The table below lists the outward shift of the neighbours and maximum shift of a host atom of 14 point defects in crystals that contain silicon, calculated with MACE-MPA-0+D3(BJ) in MACE 0.3.16.

```
crystal     crystal structure                                      defect  mean outward shift of neighbours (Å)  max. shift of a host atom (Å)
HfSiC2                   P3m1  Hf vacancy (site 1 of 3), cell of 35 atoms                                -0.099                          0.159
Si5GeN8                   I-4  N vacancy (next to 3 Si), cell of 27 atoms                                -0.056                          0.091
WSi2                   P6_222                 W vacancy, cell of 26 atoms                                -0.056                          0.134
MgZnSi2O6                  R3         Zn-on-Mg antisite, cell of 40 atoms                                 0.023                          0.028
Mg3In2SiO8                 Cm   O vacancy (site 6 of 8), cell of 27 atoms                                 0.346                          0.395
Si2GeSnO8                Cmmm         Ge-on-Si antisite, cell of 24 atoms                                 0.078                          0.095
SiO2                   rutile                Si vacancy, cell of 47 atoms                                 0.110                          0.138
Si3N4                  P6_3/m                Si vacancy, cell of 27 atoms                                 0.088                          0.129
SiGe5N8                 F-43m  Ge vacancy (4-fold site), cell of 27 atoms                                 0.081                          0.081
Hf2SiGeO8               I-4m2  O vacancy (next to 1 Ge), cell of 35 atoms                                -0.393                          0.475
ZnAl6SiN8                  Pm  Al vacancy (site 1 of 4), cell of 31 atoms                                 0.184                          0.232
Si2SnC3                  P3m1  Si vacancy (site 2 of 2), cell of 23 atoms                                 0.170                          0.186
SiS2                     Ibam                Si vacancy, cell of 35 atoms                                -0.456                          0.888
SiGe2SnO8                Cmm2  Ge vacancy (site 1 of 2), cell of 23 atoms                                 0.052                          0.168
```

Sorting the crystals by maximum shift of a host atom does not bring any clear order into the outward shift of the neighbours. The outward shift of the neighbours ranges from -0.456 Å for the Si vacancy in SiS2 up to 0.346 Å for the O vacancy in Mg3In2SiO8.